**Calculated outward shift of the neighbours, maximum shift of a host atom and defect formation energy of tungsten vacancies**

Each row is one of 16 tungsten vacancies, and the columns give its outward shift of the neighbours, maximum shift of a host atom and defect formation energy as calculated with SevenNet-l3i5 using SevenNet.

| crystal | crystal structure | defect | mean outward shift of neighbours (Å) | max. shift of a host atom (Å) | defect formation energy (eV) |
|---|---|---|---|---|---|
| WS2 | – | W vacancy, sheet, cell of 35 atoms | -0.019 | 0.05 | 4.061 |
| Zr2W2C3 | R3m | W vacancy (site 1 of 2), cell of 27 atoms | 0.130 | 0.13 | 3.768 |
| TaW3Si7Ge | Cm | W vacancy (site 1 of 3), cell of 35 atoms | -0.013 | 0.08 | 3.116 |
| W2Si3Ge | Pm | W vacancy (next to 1 Ge and 9 Si), cell of 23 atoms | 0.001 | 0.11 | 2.937 |
| W2MoSi6 | C2/m | W vacancy, cell of 26 atoms | -0.014 | 0.05 | 2.918 |
| WSi2 | I4/mmm | W vacancy, cell of 26 atoms | 0.011 | 0.05 | 2.858 |
| TaW2 | Fmmm | W vacancy, −1.2% biaxial strain in the (001) plane, cell of 35 atoms | -0.018 | 0.09 | 2.770 |
| NbWCN | Pmm2 | W vacancy, cell of 31 atoms | 0.069 | 0.17 | 2.515 |
| Re2W | P-3m1 | W vacancy, cell of 23 atoms | -0.048 | 0.24 | 2.506 |
| TaWSe4 | – | W vacancy, sheet, cell of 35 atoms | 0.049 | 0.14 | 2.173 |
| TaWCN | Pmm2 | W vacancy, cell of 31 atoms | 0.071 | 0.16 | 2.033 |
| VWN2 | P6_3/mmc | W vacancy, cell of 31 atoms | -0.012 | 0.26 | 1.443 |
| Ta4Ru3W | I4/mmm | W vacancy, cell of 31 atoms | -0.048 | 0.19 | 1.365 |
| WTe2 | – | W vacancy, sheet, cell of 35 atoms | 0.009 | 0.25 | 0.420 |
| CrW2MoN4 | Cm | W vacancy (site 2 of 2), cell of 23 atoms | 0.065 | 0.73 | -0.288 |
| TaWN2 | Imm2 | W vacancy, cell of 31 atoms | 0.070 | 0.11 | -0.677 |

Take the 5 crystals that contain nitrogen. Their mean maximum shift of a host atom is 0.29 Å, against 0.13 Å for the others. Compare the maximum shift of a host atom and defect formation energy columns: a larger maximum shift of a host atom tends to go with a lower defect formation energy. Not every pair follows this. For the W vacancy in Re2W and the W vacancy in TaWN2 the maximum shift of a host atom is 0.24 Å and 0.11 Å, and the defect formation energy is 2.506 eV and -0.677 eV, so the W vacancy in Re2W has the larger maximum shift of a host atom but the higher defect formation energy. The W vacancy in Zr2W2C3 is another exception: its maximum shift of a host atom is larger than that of the W vacancy in WSi2 (0.13 Å against 0.05 Å), yet its defect formation energy is higher (3.768 eV against 2.858 eV). All defects here are neutral. Their energies assume that atoms are exchanged with the pure elements.